We consider 12 crystals of four elements. Their densities of states near the Fermi level, given in the table, are results of PBEsol calculations carried out in CP2K 2026.2. All structures entered the calculations in the form obtained from an earlier relaxation with r2SCAN. The mean atomic mass in the table is not a result of the calculations. It follows directly from the chemical formula.

| crystal | mean atomic mass (u) | DOS within 0.2 eV of the Fermi level (states/eV per atom) |
|---|---|---|
| Ba2ZrRuO6 (P4/mmm) | 56 | 0.49 |
| Ta2MoCN2 (Amm2) | 83 | 0.18 |
| HfCoNiSi2 (P4/nmm) | 70 | 0.52 |
| HfNb2NiSi4 (Pm) | 67 | 0.37 |
| SrYFe2O5 (P4/mmm) | 41 | 0.40 |
| Ba2AlOsSe6 (Fm-3m) | 97 | 1.00 |
| TiTaNbN3 (Amm2) | 61 | 0.48 |
| PdPtSiGe (Pmn2_1) | 101 | 0.26 |
| NbVSiC (R3m) | 46 | 0.91 |
| ZrW2MoN4 (P3m1) | 76 | 0.37 |
| HfTaNbN3 (Amm2) | 82 | 0.41 |
| Al4Ir2Ru2Mo (P3m1) | 88 | 0.74 |

Among these crystals, Ba2AlOsSe6 has the highest density of states near the Fermi level and Ta2MoCN2 the lowest. No consistent connection between the mean atomic mass and the density of states near the Fermi level can be discerned in these data. Averaged over the 4 crystals that contain nitrogen, the density of states near the Fermi level is 0.36 states/eV per atom. For the remaining crystals the mean is 0.59 states/eV per atom.